Calculated electron affinity, minimum direct gap and surface energy for films with (001) faces that contain hydrogen

Below you will find electron affinity, minimum direct gap and surface energy of 7 films with (001) faces that contain hydrogen. The numbers come from r2SCAN calculations run in VASP.

```
crystal      crystal structure    film  electron affinity (eV)  minimum direct gap (eV)  surface energy (J/m²)
SrH2(001)                 Pnma  14.4 Å                   1.000                    3.704                   0.61
Li4HN(001)              I4_1/a   7.4 Å                   1.250                    1.402                   0.89
Li4PH(001)              I4_1/a  12.1 Å                   1.785                    1.881                   0.73
LiH(001)             rock salt  16.1 Å                   1.415                    3.236                   0.38
Cs3HF2(001)               Immm   6.4 Å                   0.316                    3.623                   0.33
NaHS(001)               P2_1/m  11.6 Å                   1.497                    4.014                   0.22
NaH(001)             rock salt  16.8 Å                   0.581                    4.414                   0.26
```

The minimum direct gap is largest for NaH(001), at 4.414 eV, and smallest for Li4HN(001), at 1.402 eV. Sorting by surface energy mostly sorts by minimum direct gap in reverse: crystals with a higher surface energy generally show a smaller minimum direct gap. SrH2(001) goes against this: its surface energy is higher than that of LiH(001) (0.61 J/m² against 0.38 J/m²), yet its minimum direct gap is larger (3.704 eV against 3.236 eV). If we split the table, the 3 crystals that contain lithium come to 2.173 eV on average for minimum direct gap, and the remaining ones to 3.939 eV.